# Calculated density of states near the Fermi level and Fermi velocity for crystals of two elements

We calculated the density of states near the Fermi level and Fermi velocity of 13 crystals of two elements with PBE+SOC, using GPAW. The table collects the results. Structure relaxation was done separately, with PBEsol. Mean atomic mass comes straight from the formula, not from the calculations.

```
crystal     structure  mean atomic mass (u)  DOS within 0.2 eV of the Fermi level (states/eV per atom)  mean Fermi velocity (×10⁵ m/s)
FeTe        NiAs type                 91.72                                                      1.222                             2.6
TaC           WC type                 96.48                                                      0.765                             3.8
Hf2Au          I4/mmm                184.65                                                      0.377                             4.7
PtTe          WC type                161.34                                                      0.574                             4.8
HfIr3      Cu3Au type                188.79                                                      0.696                             4.8
HfSi2            Immm                 78.22                                                      0.569                             5.5
CuW              R-3m                123.69                                                      0.561                             5.7
RhMo             R-3m                 99.43                                                      0.904                             5.9
Al3Ni          I4/mmm                 34.91                                                      0.500                             6.7
LaS         rock salt                 85.48                                                      0.550                             7.2
NbN         rock salt                 53.46                                                      0.479                             8.5
Al2Au    antifluorite                 83.64                                                      0.284                            10.3
Al3Ag          I4/mmm                 47.20                                                      0.331                            13.3
```

Crystals with a higher Fermi velocity mostly have a lower density of states near the Fermi level. Compare RhMo and Hf2Au. The Fermi velocity of RhMo is higher, 5.9 ×10⁵ m/s against 4.7 ×10⁵ m/s, but its density of states near the Fermi level is higher: 0.904 states/eV per atom against 0.377 states/eV per atom. Split the table: 3 crystals contain aluminium. Their mean density of states near the Fermi level is 0.372 states/eV per atom, against 0.670 states/eV per atom for the rest. The density of states near the Fermi level ranges from 0.284 states/eV per atom for Al2Au up to 1.222 states/eV per atom for FeTe.